### A worked example: surface energy and mean nearest-neighbour distance in films with (111) faces

We calculated the surface energy and mean nearest-neighbour distance of 11 films with (111) faces with SevenNet-l3i5, running the calculations in SevenNet. The table gathers the results.

```
crystal,crystal structure,film,surface energy (J/m²),mean nearest-neighbour distance (Å)
ThTl3(111),Cu3Au type,11.0 Å,0.408,3.300
Rh(111),fcc,19.7 Å,1.562,2.706
NbCo3(111),Cu3Au type,6.2 Å,1.789,2.557
Fe3Pt(111),Cu3Au type,10.6 Å,1.596,2.535
Al2Pt(111),antifluorite,6.8 Å,1.026,2.508
Co(111),fcc,12.0 Å,1.877,2.471
Ni3Pt(111),Cu3Au type,4.2 Å,1.577,2.463
Fe3Pd(111),Cu3Au type,4.2 Å,1.482,2.416
NiSi2(111),fluorite,9.3 Å,0.979,2.328
CoSi2(111),fluorite,9.3 Å,1.351,2.299
Ag2O(111),Pn-3m,5.6 Å,0.436,2.070
```

- It is worth checking whether mean nearest-neighbour distance and surface energy are related. In this table they show no clear connection.
- A mean surface energy of 1.672 J/m² for the 3 crystals that contain cobalt stands against 1.133 J/m² for all the others.
- Of all the crystals listed, Co(111) has the highest surface energy and ThTl3(111) the lowest surface energy, with 1.877 J/m² and 0.408 J/m².